Below: band gap and density for 15 crystals that contain chlorine, as calculated with PBE in VASP 6.6.1.

<table>
<tr><th>crystal</th><th>band gap (eV)</th><th>density (g/cm³)</th></tr>
<tr><td>Pd2NCl (P4_2)</td><td>0.00</td><td>5.49</td></tr>
<tr><td>Mg4Cd2P2I5Cl (I4/mmm)</td><td>0.00</td><td>4.48</td></tr>
<tr><td>Li2Au3Cl6 (C2/m)</td><td>0.00</td><td>4.97</td></tr>
<tr><td>Cu2NCl (P4_2)</td><td>0.00</td><td>4.35</td></tr>
<tr><td>In2GeI3Cl3 (R3m)</td><td>0.15</td><td>3.98</td></tr>
<tr><td>Tl2GeI3Cl3 (R3m)</td><td>0.22</td><td>4.86</td></tr>
<tr><td>GaCuAsCl (I2_12_12_1)</td><td>0.22</td><td>4.36</td></tr>
<tr><td>Cs2Pb2I3Cl3 (Pmmm)</td><td>1.35</td><td>4.28</td></tr>
<tr><td>Mg2Cd2P2BrCl (C2)</td><td>1.71</td><td>3.24</td></tr>
<tr><td>CsCu2Cl3 (Cmcm)</td><td>1.90</td><td>3.56</td></tr>
<tr><td>K2AgCl3 (I4/mmm)</td><td>2.45</td><td>2.81</td></tr>
<tr><td>SnPbCl4 (R-3m)</td><td>3.00</td><td>4.51</td></tr>
<tr><td>Li4ZnCdCl8 (F-43m)</td><td>3.81</td><td>2.72</td></tr>
<tr><td>Cs2Li2Br3Cl (P4mm)</td><td>4.10</td><td>3.44</td></tr>
<tr><td>RbMgCl3 (P6_3/mmc)</td><td>4.92</td><td>2.56</td></tr>
</table>

A larger band gap tended to go with a lower density in this table. Against this tendency, the density of SnPbCl4 (4.51 g/cm³) was higher than that of In2GeI3Cl3 (3.98 g/cm³), even though SnPbCl4 had the larger band gap (3.00 eV against 0.15 eV).

PBE was expected to overestimate volumes slightly, which lowers the densities slightly. These calculations did not show whether all of these crystals can be made. Some of them exist only on paper.